## Calculated Fermi velocity and product of resistivity and mean free path for crystals that contain cadmium

Let's look at 7 crystals that contain cadmium. We use the unnamed code with r2SCAN to calculate their Fermi velocity and product of resistivity and mean free path, and the table sums them up.

| crystal | mean Fermi velocity (×10⁵ m/s) | resistivity × mean free path (×10⁻¹⁶ Ω m²) |
|---|---|---|
| Mg2Cd (antifluorite) | 9.811 | 10.113 |
| HfCd3 (I4/mmm) | 4.865 | 12.150 |
| CaCd (CsCl type) | 7.875 | 10.573 |
| InCd2N (R-3m) | 5.368 | 17.497 |
| CdPt (P4/mmm) | 10.664 | 11.345 |
| In2Cd (antifluorite) | 13.616 | 10.227 |
| La2CdCu (P4/mmm) | 3.634 | 14.705 |

If we scan the Fermi velocity column, In2Cd comes out on top and La2CdCu ends up at the bottom. Fermi velocity and product of resistivity and mean free path tend to pull in opposite directions here: a higher Fermi velocity usually comes with a smaller product of resistivity and mean free path. Take InCd2N and HfCd3. The Fermi velocity of InCd2N is higher, 5.368 ×10⁵ m/s against 4.865 ×10⁵ m/s, but its product of resistivity and mean free path, 17.497 ×10⁻¹⁶ Ω m², is larger than that of HfCd3, 12.150 ×10⁻¹⁶ Ω m².